In the table, 15 crystals that contain silicon are given with their mean nearest-neighbour distances, which were obtained from r2SCAN calculations in VASP 6.6.1. No calculation is needed for the mean atomic mass, which is given by the formula.

| crystal | mean nearest-neighbour distance (Å) | mean atomic mass (u) |
|---|---|---|
| IrSi (CsCl type) | 2.585 | 110.2 |
| Cu2HgSiTe3Se (P1) | 2.495 | 102.2 |
| HfVNiPt5Si8 (Pm) | 2.416 | 93.0 |
| ZrNbRu2Si2 (Pm) | 2.539 | 73.7 |
| TiTa3Si8 (C222) | 2.533 | 67.9 |
| Si5Sn3 (P3m1) | 2.490 | 62.1 |
| Ni3IrSi4 (Pm) | 2.305 | 60.1 |
| NbSi2 (P6_422) | 2.575 | 49.7 |
| Si2Ge (P3m1) | 2.380 | 42.9 |
| Si6SnC (P-42m) | 2.167 | 37.4 |
| TiVSi4 (P2/c) | 2.476 | 35.2 |
| Si2SbAs3O14 (P3) | 1.716 | 31.3 |
| Si3Ge2C5 (R3m) | 1.801 | 29.0 |
| NbSi3C4 (R3m) | 1.919 | 28.2 |
| SiP2C (P1) | 1.903 | 25.5 |

Of all crystals in the table, Si2SbAs3O14 has the smallest mean nearest-neighbour distance (1.716 Å) and IrSi the largest (2.585 Å). Crystals with a higher mean atomic mass tend to have a larger mean nearest-neighbour distance as well. HfVNiPt5Si8 and NbSi2 go against this. Although the mean atomic mass of HfVNiPt5Si8 (93.0 u) is higher than that of NbSi2 (49.7 u), a smaller mean nearest-neighbour distance is obtained for HfVNiPt5Si8: 2.416 Å against 2.575 Å.